# Oxygen vacancies: outward shift of the neighbours, maximum shift of a host atom and defect formation energy

The data set covers 19 oxygen vacancies. Their outward shift of the neighbours, maximum shift of a host atom and defect formation energy are computed values, from MACE-MPA-0+D3(BJ) calculations run in MACE 0.3.16.

| crystal | crystal structure | defect | mean outward shift of neighbours (Å) | max. shift of a host atom (Å) | defect formation energy (eV) |
|---|---|---|---|---|---|
| TaInO4 | P2/c | O vacancy (next to 1 In and 2 Ta), cell of 23 atoms | -0.14 | 0.8 | 5.038 |
| SiGeO4 | Pc | O vacancy (site 1 of 4), cell of 23 atoms | -0.27 | 0.7 | 4.380 |
| Hf3SnO8 | P3m1 | O vacancy (site 4 of 4), cell of 35 atoms | -0.36 | 0.5 | 4.195 |
| ZrTiPb2O6 | Pmm2 | O vacancy (next to 1 Ti and 1 Zr), cell of 29 atoms | 0.03 | 0.5 | 4.998 |
| Mg2AlGa3O8 | Cm | O vacancy (site 6 of 6), cell of 27 atoms | -0.07 | 0.4 | 5.420 |
| Zn2CdO3 | P3m1 | O vacancy (next to 4 Zn), cell of 23 atoms | -0.14 | 0.4 | 4.386 |
| HfTi3O8 | Immm | O vacancy (site 1 of 3), cell of 35 atoms | 0.24 | 0.3 | 4.979 |
| K2NaNb3O9 | P3m1 | O vacancy (site 3 of 3), cell of 29 atoms | 0.23 | 0.3 | 4.624 |
| HfO2 | P4_2/nmc | O vacancy, cell of 47 atoms | 0.25 | 0.3 | 4.279 |
| TiO2 | I4_1/amd | O vacancy, cell of 29 atoms | 0.24 | 0.2 | 5.026 |
| MgZn3O4 | P3m1 | O vacancy (site 1 of 4), cell of 31 atoms | -0.19 | 0.2 | 5.013 |
| MgZn4O5 | R3m | O vacancy (site 2 of 5), cell of 29 atoms | -0.18 | 0.2 | 4.927 |
| Hf2SiGeO8 | I-4m2 | O vacancy (next to 1 Si), cell of 35 atoms | -0.16 | 0.2 | 5.657 |
| ZrHfSi2O8 | I-4m2 | O vacancy (site 2 of 2), cell of 35 atoms | -0.17 | 0.2 | 5.838 |
| Mg3Zn2O5 | C2/m | O vacancy (next to 2 Mg and 4 Zn), cell of 29 atoms | -0.10 | 0.2 | 5.519 |
| GeSnO4 | Pmn2_1 | O vacancy (next to 3 Sn), cell of 23 atoms | 0.00 | 0.2 | 4.373 |
| K2TaNbO6 | Amm2 | O vacancy (site 4 of 5), cell of 29 atoms | 0.10 | 0.1 | 5.061 |
| Sr2ZrTiO6 | I4/m | O vacancy (site 2 of 2), cell of 39 atoms | 0.08 | 0.1 | 5.599 |
| Al2GaInO6 | P-3m1 | O vacancy (next to 3 Al), cell of 29 atoms | -0.03 | 0.1 | 6.903 |

There is no discernible trend connecting outward shift of the neighbours with maximum shift of a host atom in this set. The largest outward shift of the neighbours in the table belongs to the O vacancy in HfO2 (0.25 Å), and the smallest to the O vacancy in Hf3SnO8 (-0.36 Å). The mean outward shift of the neighbours is 0.15 Å for the 4 crystals that contain titanium and -0.08 Å for those that do not.

Defect energies are given for neutral defects, with atoms exchanged with the pure elements.